Table of lattice parameter a, transverse speed of sound and elastic constant C12 for crystals of space group P-6m2 that contain antimony

The lattice parameter a, transverse speed of sound and elastic constant C12 of 8 crystals of space group P-6m2 that contain antimony are listed below. They were computed with UPET 0.3.1, using PET-OMat-S.

| crystal | a (Å) | transverse speed of sound (km/s) | C12 (GPa) |
|---|---|---|---|
| WMoSb2 | 3.60 | 2.610 | 91.35 |
| Co2SbP | 3.61 | 2.527 | 125.72 |
| Cr2BiSb | 4.03 | 2.106 | 50.28 |
| InCu2Sb | 4.18 | 1.959 | 69.77 |
| Mn2PbSb | 4.20 | 1.885 | 46.90 |
| Cu2SnSb | 4.22 | 1.807 | 63.83 |
| Cu2BiSb | 4.30 | 1.530 | 64.00 |
| Al2AgSn2Sb | 4.92 | 1.040 | 64.15 |

The transverse speed of sound of WMoSb2 is 2.610 km/s, the highest in the table. The transverse speed of sound of Al2AgSn2Sb is 1.040 km/s, the lowest. In this table, the ranking by transverse speed of sound is the mirror image of the ranking by lattice parameter a.